### Computed band gaps of selected crystals of two elements

For 15 crystals of two elements, we calculated the band gaps with PBEsol, using PySCF, and collect the results in the following table. Before these calculations, the structures were relaxed with a different method, PBE+D3(BJ). The mean atomic mass is given for reference. It depends only on the formula and was not computed.

```json
[
  {"crystal": "CdS", "structure": "WC type", "band gap (eV)": 0.000, "mean atomic mass (u)": 72.23},
  {"crystal": "As2S3", "structure": "P2_1/c", "band gap (eV)": 1.411, "mean atomic mass (u)": 49.20},
  {"crystal": "NbS2", "structure": "R-3m", "band gap (eV)": 0.000, "mean atomic mass (u)": 52.34},
  {"crystal": "PtS2", "structure": "CdI2 type", "band gap (eV)": 0.000, "mean atomic mass (u)": 86.40},
  {"crystal": "InS", "structure": "P6_3/mmc", "band gap (eV)": 0.670, "mean atomic mass (u)": 73.44},
  {"crystal": "NbSe2", "structure": "R3m", "band gap (eV)": 0.000, "mean atomic mass (u)": 83.62},
  {"crystal": "InS", "structure": "C2/m", "band gap (eV)": 0.702, "mean atomic mass (u)": 73.44},
  {"crystal": "WSe2", "structure": "P6_3/mmc", "band gap (eV)": 0.825, "mean atomic mass (u)": 113.93},
  {"crystal": "HfTe2", "structure": "CdI2 type", "band gap (eV)": 0.000, "mean atomic mass (u)": 144.56},
  {"crystal": "MoSe2", "structure": "P6_3/mmc", "band gap (eV)": 0.693, "mean atomic mass (u)": 84.63},
  {"crystal": "CdS", "structure": "wurtzite", "band gap (eV)": 0.996, "mean atomic mass (u)": 72.23},
  {"crystal": "HfSe2", "structure": "CdI2 type", "band gap (eV)": 0.230, "mean atomic mass (u)": 112.14},
  {"crystal": "WSe2", "structure": "R3m", "band gap (eV)": 0.854, "mean atomic mass (u)": 113.93},
  {"crystal": "InS", "structure": "NiAs type", "band gap (eV)": 0.000, "mean atomic mass (u)": 73.44},
  {"crystal": "InS", "structure": "zinc blende", "band gap (eV)": 0.000, "mean atomic mass (u)": 73.44}
]
```

We find no clear connection between the band gap and the mean atomic mass for these crystals.

It is common for PBEsol to give band gaps that are smaller than the measured ones.